# Calculated volume per atom and formation energy for crystals of space group P4_2/mnm

Using VASP 6.6.1 and PBE+U, the volume per atom and formation energy were calculated for 9 crystals of space group P4_2/mnm. The results are tabulated below. The mean atomic mass given in the table is derived from the composition alone.

```json
[
  {"crystal": "NaLi2FeO3", "mean atomic mass (u)": 20, "volume per atom (Å³)": 11.65, "formation energy (eV/atom)": -1.789},
  {"crystal": "Fe2CuF6", "mean atomic mass (u)": 32, "volume per atom (Å³)": 12.39, "formation energy (eV/atom)": -2.333},
  {"crystal": "Rb2Zn2Ni4O7", "mean atomic mass (u)": 43, "volume per atom (Å³)": 13.38, "formation energy (eV/atom)": -1.301},
  {"crystal": "Rb4K2Ni2O5", "mean atomic mass (u)": 47, "volume per atom (Å³)": 21.86, "formation energy (eV/atom)": -1.243},
  {"crystal": "EuFe4P2", "mean atomic mass (u)": 62, "volume per atom (Å³)": 13.35, "formation energy (eV/atom)": -0.464},
  {"crystal": "MnAu2F6", "mean atomic mass (u)": 63, "volume per atom (Å³)": 15.43, "formation energy (eV/atom)": -1.686},
  {"crystal": "EuRu4P2", "mean atomic mass (u)": 88, "volume per atom (Å³)": 15.49, "formation energy (eV/atom)": -0.529},
  {"crystal": "GdRe4Si2", "mean atomic mass (u)": 137, "volume per atom (Å³)": 16.30, "formation energy (eV/atom)": -0.443},
  {"crystal": "GdIr4Ge2", "mean atomic mass (u)": 153, "volume per atom (Å³)": 16.90, "formation energy (eV/atom)": -0.519}
]
```

- The volumes per atom range from 11.65 Å³ for NaLi2FeO3 to 21.86 Å³ for Rb4K2Ni2O5.
- Taken as a whole, the entries with a larger volume per atom also show a higher mean atomic mass in most cases.
- A case that does not fit is the comparison of Rb4K2Ni2O5 (volume per atom 21.86 Å³, mean atomic mass 47 u) with EuRu4P2 (volume per atom 15.49 Å³, mean atomic mass 88 u), where the larger volume per atom is accompanied by a lower mean atomic mass.